The rows hold 9 crystals that contain tantalum. Their volumes per atom are calculated values, obtained with PET-OMat-S in UPET. The mean atomic mass is not a calculated result. It follows from the formula.

\begin{tabular}{lrrr}
\hline
crystal & structure & volume per atom (Å³) & mean atomic mass (u) \\
\hline
Ta2Te & P-3m1 & 20.4 & 163.2 \\
Ti2Ta5Ru7 & P4/mmm & 15.6 & 122.0 \\
TiTa2CrO8 & Imm2 & 11.4 & 49.1 \\
TaMoN2 & P-6m2 & 10.5 & 76.2 \\
TiTaN & P4/nmm & 12.9 & 80.9 \\
Ta2As3P & Cm & 17.9 & 102.9 \\
Ta3Nb2Ru3 & R-3m & 16.9 & 129.0 \\
TiTa2VC4 & P2/m & 10.5 & 63.6 \\
TaGe & I-4m2 & 18.2 & 126.8 \\
\hline
\end{tabular}

Volume per atom and mean atomic mass go together, as a rule. A larger volume per atom mostly comes with a higher mean atomic mass. Compare TiTa2CrO8 with TaMoN2. The volume per atom is 11.4 Å³ for TiTa2CrO8 and 10.5 Å³ for TaMoN2. The mean atomic mass is 49.1 u and 76.2 u. So TiTa2CrO8 has the larger volume per atom and yet the lower mean atomic mass. The mean volume per atom is 12.6 Å³ for the 4 crystals that contain titanium, and 16.8 Å³ for the rest.